The table below gives the minimum direct gap, ionisation energy and electron affinity of 7 films with (11-20) faces. All values come from PBEsol calculations carried out in PySCF. All structures enter these calculations after a prior relaxation with r2SCAN.

```
crystal            crystal structure    film  minimum direct gap (eV)  ionisation energy (eV)  electron affinity (eV)
ZnPbS2(11-20)                    R3m   3.9 Å                     1.95                    5.29                   3.335
GaHgSbTe(11-20)                  R3m  11.1 Å                     0.63                    4.71                   4.077
In5Sb3As2(11-20)                 R3m   9.0 Å                     0.74                    4.61                   3.873
KInS2(11-20)                    R-3m   3.9 Å                     2.68                    5.22                   2.612
InBSb2(11-20)                   P3m1   4.0 Å                     0.77                    4.88                   4.189
InAgSe2(11-20)                  R-3m   3.9 Å                     2.40                    5.94                   3.538
SnPb4Se3S2(11-20)               R-3m   8.5 Å                     0.94                    4.41                   3.531
```

On the whole, the electron affinity falls as the minimum direct gap rises, although the trend admits exceptions. One exception concerns InBSb2(11-20) and GaHgSbTe(11-20): InBSb2(11-20) has the larger minimum direct gap, 0.77 eV compared with 0.63 eV, but its electron affinity, 4.189 eV, is larger than the 4.077 eV of GaHgSbTe(11-20).